# Notes on crystals that contain copper: minimum direct gaps

Below you find the minimum direct gaps for 6 crystals that contain copper. The numbers are calculated values. We used B3PW91 in VASP. The geometry of each crystal was relaxed earlier, using r2SCAN. The column for mean atomic mass needs no calculation. The formula gives it directly.

```
crystal,structure,mean atomic mass (u),minimum direct gap (eV)
In2CuAsSe2,I-4m2,87.7,0.59
Y2CuAgO4,P-6m2,51.7,4.41
Cu2ZnSnSe4,I-42m,78.4,0.88
Ga2CuAgO4,P-6m2,46.9,3.30
Cu2ZnSnSe4,I-4,78.4,1.02
CdCu2SnTe4,I-42m,108.6,0.93
```

Crystals with a larger minimum direct gap tend to have a lower mean atomic mass. Compare Y2CuAgO4 with Ga2CuAgO4. The minimum direct gap is 4.41 eV for Y2CuAgO4 and 3.30 eV for Ga2CuAgO4. By the tendency, you would expect the opposite of what we find: the mean atomic mass of Y2CuAgO4 is higher, 51.7 u against 46.9 u. The minimum direct gap spans a range from 0.59 eV for In2CuAsSe2 to 4.41 eV for Y2CuAgO4. The mean minimum direct gap is 0.83 eV for the 3 crystals that contain selenium. It is 2.88 eV for all the others.

Keep in mind that these calculations do not show whether every crystal here can be made. Some of them exist only on paper.